Computed density of states near the Fermi level and volume per atom of selected crystals that contain gallium

Using the unnamed code at the PBE level, we calculated the density of states near the Fermi level and volume per atom of 11 crystals that contain gallium. The values are listed below.

| crystal | DOS within 0.2 eV of the Fermi level (states/eV per atom) | volume per atom (Å³) |
|---|---|---|
| GaBi (P4/nmm) | 0.322 | 27.570 |
| Ga8AuSb (C222) | 0.379 | 20.604 |
| V3Zn3Ga2N2 (P-4m2) | 0.712 | 14.188 |
| Ga3Au (Amm2) | 0.401 | 18.854 |
| La3Ga2TlPb3 (P3) | 0.675 | 29.221 |
| V3Ga2Ni3N2 (P-4m2) | 0.747 | 11.562 |
| GaInBN3 (I4mm) | 0.135 | 10.478 |
| YGa5Co (P4/mmm) | 0.297 | 17.456 |
| Ga3Pd7 (C2/m) | 0.301 | 15.090 |
| YGaIn2Sb4 (Pmm2) | 0.475 | 27.895 |
| Ga2In2Sb3As (R3m) | 0.078 | 31.668 |

In this table there is no clear relation between the density of states near the Fermi level and the volume per atom. Of the crystals in the table, 3 contain indium. Their mean density of states near the Fermi level is 0.229 states/eV per atom, whereas that of the rest is 0.479 states/eV per atom.